For 10 crystals of two elements, the table gives the mean nearest-neighbour distance, density and maximum zone-centre phonon frequency without LO shift, as calculated with r2SCAN in VASP 6.6.1.

| crystal | structure | mean nearest-neighbour distance (Å) | density (g/cm³) | max. phonon at Γ, no LO shift (cm⁻¹) |
|---|---|---|---|---|
| CdCu | CsCl type | 2.73 | 9.3 | 166.21 |
| Lu2O3 | R3m | 2.17 | 9.2 | 605.24 |
| MoN | NiAs type | 2.17 | 9.0 | 559.81 |
| BaPd2 | cubic Laves | 3.00 | 9.0 | 185.48 |
| PdSb2 | Pa-3 | 2.70 | 8.4 | 188.88 |
| Zr2Fe | I4/mcm | 2.70 | 7.1 | 253.15 |
| Ga2O3 | P-3m1 | 1.95 | 5.9 | 568.27 |
| BaI2 | Pnma | 3.54 | 5.0 | 104.00 |
| BeBr2 | P3_121 | 2.20 | 3.6 | 529.48 |
| Si5Ge3 | Cmm2 | 2.38 | 3.5 | 491.33 |

In most cases, the crystal with the higher maximum zone-centre phonon frequency without LO shift has the smaller mean nearest-neighbour distance. Counterexample: Lu2O3 and Ga2O3. Maximum zone-centre phonon frequency without LO shift: 605.24 cm⁻¹ and 568.27 cm⁻¹. Mean nearest-neighbour distance: 2.17 Å and 1.95 Å. So Lu2O3 has the higher maximum zone-centre phonon frequency without LO shift and yet the larger mean nearest-neighbour distance. Lu2O3 has the highest maximum zone-centre phonon frequency without LO shift in the table, 605.24 cm⁻¹, and BaI2 the lowest, 104.00 cm⁻¹.